## Calculated maximum atomic spin moment and Fermi velocity of crystals of space group P3m1

The maximum atomic spin moment and Fermi velocity of the 8 crystals of space group P3m1 in the following table are calculated values, obtained with RPBE as implemented in SIESTA 5.4.2. Before these calculations, all structures were relaxed with PBEsol.

| crystal | max. spin moment of an atom (μB) | mean Fermi velocity (×10⁵ m/s) |
|---|---|---|
| MnSnBiN | 3.95 | 4.0 |
| MnSnPN | 2.30 | 3.1 |
| AlCoRh | 1.05 | 3.0 |
| MnSnSbN | 3.26 | 4.2 |
| CoCuAg | 1.69 | 3.9 |
| CoNiPd | 1.85 | 3.1 |
| CoNiCu | 1.61 | 3.1 |
| MnSnAsN | 3.04 | 3.5 |

There is a general tendency for the maximum atomic spin moment to be larger in crystals whose Fermi velocity is higher. The tendency does not hold for every pair. CoCuAg has the higher Fermi velocity (3.9 ×10⁵ m/s against 3.1 ×10⁵ m/s for MnSnPN), yet its maximum atomic spin moment of 1.69 μB is smaller than that of MnSnPN, at 2.30 μB. The series MnSnPN 3.1 ×10⁵ m/s, MnSnAsN 3.5 ×10⁵ m/s, MnSnSbN 4.2 ×10⁵ m/s, MnSnBiN 4.0 ×10⁵ m/s shows no steady trend in the Fermi velocity down the group.